### Computed defect formation energy and maximum shift of a host atom of point defects in crystals that contain calcium

Here we look at 8 point defects in crystals that contain calcium. For each one the table gives defect formation energy and maximum shift of a host atom, calculated with PBE using VASP.

```
crystal    crystal structure                                                                 defect  defect formation energy (eV)  max. shift of a host atom (Å)
CaS                     R-3m  Ca vacancy, +1.2% biaxial strain in the (111) plane, cell of 31 atoms                         7.240                          0.094
Ca4Al6O13              I-43m                              O vacancy (4-fold site), cell of 45 atoms                         5.886                          0.131
CaBe2Ge2              P4/nmm                                           Ca vacancy, cell of 29 atoms                         2.826                          0.072
CaF2                fluorite                                      Li interstitial, cell of 25 atoms                         2.807                          0.143
CaPt2            cubic Laves                                           Ca vacancy, cell of 23 atoms                         2.278                          0.341
CaGa2P2             P6_3/mmc                                       H interstitial, cell of 31 atoms                         1.518                          0.255
CaLiMg2               P4/mmm                                      Mg interstitial, cell of 33 atoms                         0.836                          3.072
CaAg2P2               I4/mmm                                           Ag vacancy, cell of 24 atoms                        −0.326                          0.142
```

The largest maximum shift of a host atom in this set belongs to the Mg interstitial in CaLiMg2, and the smallest maximum shift of a host atom belongs to the Ca vacancy in CaBe2Ge2. Their values are 3.072 Å and 0.072 Å. Most crystals with a higher defect formation energy have a smaller maximum shift of a host atom. This is a tendency, not a strict rule. The Ca vacancy in CaPt2 and the Ag vacancy in CaAg2P2 go against this tendency. The Ca vacancy in CaPt2 has the higher defect formation energy of the two (2.278 eV and −0.326 eV), but its maximum shift of a host atom of 0.341 Å is larger than that of the Ag vacancy in CaAg2P2, which is 0.142 Å. These defect energies are for neutral defects. The atoms that are added or removed are exchanged with the pure elements.